## Crystals that contain magnesium compared by band gap and formation energy

The table below lists the band gap and formation energy of 12 crystals that contain magnesium, all calculated with r2SCAN in VASP.

```
crystal           band gap (eV)  formation energy (eV/atom)
Mg2Bi (P-6m2)               0.0                        0.03
MgZn3 (P6_3/mmc)            0.0                       -0.06
Mg2AuSn (F-43m)             0.0                       -0.09
La2Mg3Cd5 (Amm2)            0.0                       -0.22
MgAu3 (P6_3/mmc)            0.0                       -0.41
Mg3PbS4 (Pm-3m)             0.0                       -1.26
MgHgO2 (Pmmn)               0.0                       -1.56
MgCo2O4 (Pmmn)              1.4                       -1.80
CaMg2S3 (P-3m1)             3.3                       -1.91
MgGeO3 (Cmcm)               3.6                       -2.26
MgZnO2 (P-3m1)              2.6                       -2.30
K2CaMgF6 (Fm-3m)            7.7                       -3.66
```

The formation energy and the band gap tend to move in opposite directions: a higher formation energy mostly goes with a smaller band gap. Compare CaMg2S3 with MgZnO2. The formation energy is -1.91 eV/atom for CaMg2S3 and -2.30 eV/atom for MgZnO2, so CaMg2S3 has the higher formation energy, but its band gap is larger: 3.3 eV against 2.6 eV.